Films that contain calcium: minimum direct gap, mean nearest-neighbour distance and electron affinity

The minimum direct gap, mean nearest-neighbour distance and electron affinity given here for 7 films that contain calcium were obtained by calculation, using PBE as implemented in SIESTA.

| crystal | crystal structure | film | minimum direct gap (eV) | mean nearest-neighbour distance (Å) | electron affinity (eV) |
|---|---|---|---|---|---|
| CaMg2Bi2(11-20) | P-3m1 | 7.1 Å | 0.443 | 3.00 | 3.56 |
| SrCaPBr(110) | P4/mmm | 12.3 Å | 0.683 | 2.96 | 2.15 |
| CaMg2BiAs(11-20) | – | 10 Å, As at the surface | 0.718 | 2.81 | 2.91 |
| CaSc2CO2(100) | I4/mmm | 3.9 Å | 1.032 | 2.10 | 0.83 |
| CaS(110) | rock salt | 10.0 Å | 1.942 | 2.79 | 2.12 |
| BaSr2CaO4(11-20) | – | 8 Å, Ca at the surface | 2.252 | 2.37 | 0.55 |
| CaF2(111) | fluorite | 12.5 Å | 7.226 | 2.38 | 0.71 |

Looking at the electron affinity and the minimum direct gap side by side, one tends to fall as the other rises. Not every pair follows the trend. CaMg2BiAs(11-20), whose electron affinity is larger than that of SrCaPBr(110) (2.91 eV versus 2.15 eV), has a minimum direct gap of 0.718 eV, which is larger than the 0.683 eV found for SrCaPBr(110). Of all crystals in the table, CaF2(111) has the largest minimum direct gap (7.226 eV) and CaMg2Bi2(11-20) the smallest (0.443 eV).